## Mean nearest-neighbour distance, electron affinity and band gap of films that contain silver

The mean nearest-neighbour distance, electron affinity and band gap of 10 films that contain silver are tabulated below. I obtained them from calculations with LDA, carried out in VASP.

| crystal | crystal structure | film | mean nearest-neighbour distance (Å) | electron affinity (eV) | band gap (eV) |
|---|---|---|---|---|---|
| Ag2HgSiTe4(100) | I-42m | 12.4 Å | 2.58 | 4.7 | 0.9 |
| Ag2O(111) | Pn-3m | 8.0 Å | 2.02 | 4.8 | 0.6 |
| YAgSe2(11-20) | P3m1 | 4.1 Å | 2.58 | 3.9 | 1.7 |
| GaAgO2(11-20) | P3m1 | 4.6 Å | 1.90 | 5.3 | 1.1 |
| SrAgAs(11-20) | P6_3/mmc | 8.9 Å | 2.70 | 3.7 | 0.2 |
| Ag3AuS2(0001) | R32 | 5.5 Å | 2.28 | 5.1 | 0.3 |
| AgTcO4(001) | I4_1/a | 11.1 Å | 1.83 | 6.1 | 1.0 |
| NaAg2SbS4(100) | I-42m | 15.2 Å | 2.41 | 4.8 | 0.8 |
| Ag2Se(100) | Cmcm | 9.0 Å | 2.55 | 4.9 | 0.7 |
| AgInTe2(110) | I-42d | 4.5 Å | 2.68 | 4.1 | 1.5 |

Comparing mean nearest-neighbour distance with band gap across these crystals gives no recognisable trend. No crystal in the table exceeds YAgSe2(11-20) in band gap (1.7 eV), and none falls below SrAgAs(11-20) (0.2 eV).